This table collects calculated maximum atomic spin moment, volume per atom and degree of spin polarisation near the Fermi level for 6 crystals that contain titanium, obtained with PBE in VASP 6.6.1.

| crystal | structure | max. spin moment of an atom (μB) | volume per atom (Å³) | degree of spin polarisation (%) |
|---|---|---|---|---|
| Mg7Ti | P-6m2 | 1.013 | 21.921 | 7.95 |
| Ti2TaCo3Ge3 | Amm2 | 0.498 | 13.933 | 3.57 |
| Sr2TiTaSe6 | P4/mmm | 0.141 | 26.099 | 10.25 |
| LaTiFe2O6 | P3m1 | 3.794 | 11.675 | 99.98 |
| Hf2TiS6 | Immm | 0.280 | 19.293 | 57.57 |
| TiFeS2 | P-3m1 | 2.553 | 14.483 | 59.81 |

Most crystals with a larger maximum atomic spin moment show a smaller volume per atom, although the pattern is not strict. Mg7Ti has a larger maximum atomic spin moment than Ti2TaCo3Ge3 (1.013 μB against 0.498 μB), yet its volume per atom is larger: 21.921 Å³ against 13.933 Å³. The volume per atom ranges from 11.675 Å³ for LaTiFe2O6 to 26.099 Å³ for Sr2TiTaSe6.